Each row below is one of 15 point defects in crystals that contain silicon, with its maximum shift of a host atom and defect formation energy as calculated by SevenNet 0.13.0 using SevenNet-0+D3(BJ).

| crystal | crystal structure | defect | max. shift of a host atom (Å) | defect formation energy (eV) |
|---|---|---|---|---|
| SiC | P6_3mc | C vacancy (site 1 of 3), cell of 47 atoms | 0.02 | 2.630 |
| SiGe | Cm | Ge-on-Si antisite (next to 3 Ge and 1 Si), −2% biaxial strain in the (11-20) plane, cell of 32 atoms | 0.04 | -0.018 |
| Si2PbC3 | P6_3mc | C vacancy (next to 4 Si), cell of 35 atoms | 0.19 | 2.083 |
| Si3Ge3N8 | Pm | Ge vacancy (site 2 of 3), cell of 27 atoms | 0.19 | 8.824 |
| TiSiN2O | Cc | N vacancy (next to 2 Si and 1 Ti), cell of 29 atoms | 0.23 | 4.366 |
| Hf2SiGeO8 | I-4 | Ge-on-Hf antisite (site 1 of 2), cell of 24 atoms | 0.23 | 7.680 |
| HfSi2SnO8 | I-4m2 | O vacancy (2-fold site), cell of 35 atoms | 0.27 | 6.025 |
| Si5GeN8 | I-4 | N vacancy (next to 1 Ge and 2 Si), cell of 27 atoms | 0.35 | 3.908 |
| SiP2 | Pbam | Si interstitial, cell of 49 atoms | 0.35 | 0.787 |
| Lu2Si2O7 | P4_12_12 | O vacancy (site 2 of 4), cell of 43 atoms | 0.36 | 6.863 |
| SiGeO4 | Pc | O vacancy (site 4 of 4), cell of 23 atoms | 0.46 | 3.418 |
| SiO2 | P3_221 | H interstitial, cell of 28 atoms | 0.50 | 2.246 |
| CaCdSi2O6 | C2/c | O vacancy (site 1 of 3), cell of 39 atoms | 0.53 | 6.252 |
| Si2GeSnO8 | Cmmm | O vacancy (next to 1 O, 2 Si and 1 Sn), cell of 23 atoms | 0.85 | 3.867 |
| Si2GeN4 | P2_1/m | N interstitial, cell of 29 atoms | 0.87 | 3.657 |

Knowing the defect formation energy of a crystal here tells you little about its maximum shift of a host atom. If you sort by maximum shift of a host atom, the N interstitial in Si2GeN4 comes out on top with 0.87 Å, while the C vacancy in SiC sits at the bottom with 0.02 Å. For the N vacancy in Si5GeN8 and the O vacancy in Si2GeSnO8 the defect formation energy is almost the same (3.908 eV versus 3.867 eV), yet the maximum shift of a host atom of the N vacancy in Si5GeN8 is 0.35 Å and that of the O vacancy in Si2GeSnO8 is 0.85 Å.